## The effective electron mass and minimum direct gap of crystals that contain arsenic

Below you will find 7 crystals that contain arsenic, each with its effective electron mass and minimum direct gap. These numbers were calculated, not measured: the method is TASK, and the program is GPAW 26.7.0. Before these calculations, the crystal structures had been relaxed with a different method, PBE.

| crystal | electron mass (mₑ) | minimum direct gap (eV) |
|---|---|---|
| Ga4As3P (P3m1) | 0.2 | 1.5 |
| Ga4As3P (I-42m) | 0.1 | 1.6 |
| GaAlAs2 (P-4m2) | 0.2 | 2.0 |
| ZrCoAs (half-Heusler) | 1.9 | 2.3 |
| CaCdAsI (Pmm2) | 0.3 | 2.5 |
| CaZnAsI (Pmm2) | 0.3 | 2.9 |
| CaMgAsI (Pmm2) | 0.3 | 3.1 |

The minimum direct gap runs from 1.5 eV for Ga4As3P (P3m1) up to 3.1 eV for CaMgAsI. As a general tendency, the effective electron mass is larger where the minimum direct gap is larger. Here is one case that does not fit: the minimum direct gap is 2.9 eV for CaZnAsI and 2.3 eV for ZrCoAs, while the effective electron mass is 0.3 mₑ for CaZnAsI and 1.9 mₑ for ZrCoAs, so CaZnAsI has the smaller effective electron mass of the two. Averaged over the 3 crystals that contain gallium, the minimum direct gap is 1.7 eV. Over all the others, it is 2.7 eV.